## Values of effective electron mass, volume per atom and maximum zone-centre phonon frequency without LO shift for crystals of space group I4/m

Calculated effective electron mass, volume per atom and maximum zone-centre phonon frequency without LO shift are given here for 7 crystals of space group I4/m. The method is r2SCAN, and the program is the unnamed code.

```
crystal    electron mass (mₑ)  volume per atom (Å³)  max. phonon at Γ, no LO shift (cm⁻¹)
MgZn2WO6                 0.34                  10.8                                996.34
MgCd2WO6                 0.34                  11.5                                873.98
Sr2MgWO6                 1.22                  12.4                                853.09
Sr2HfSnO6                0.39                  13.5                                806.70
Sr2ZrHfO6                0.67                  13.8                                819.06
LaTaPb2O6                0.36                  15.4                                789.39
Al2TeSe4                 0.72                  26.9                                417.53
```

The maximum zone-centre phonon frequency without LO shift and the volume per atom tend to move in opposite directions in this table. One exception is Sr2ZrHfO6. Its maximum zone-centre phonon frequency without LO shift of 819.06 cm⁻¹ exceeds the 806.70 cm⁻¹ of Sr2HfSnO6. Its volume per atom, 13.8 Å³, is nevertheless larger than the 13.5 Å³ of Sr2HfSnO6.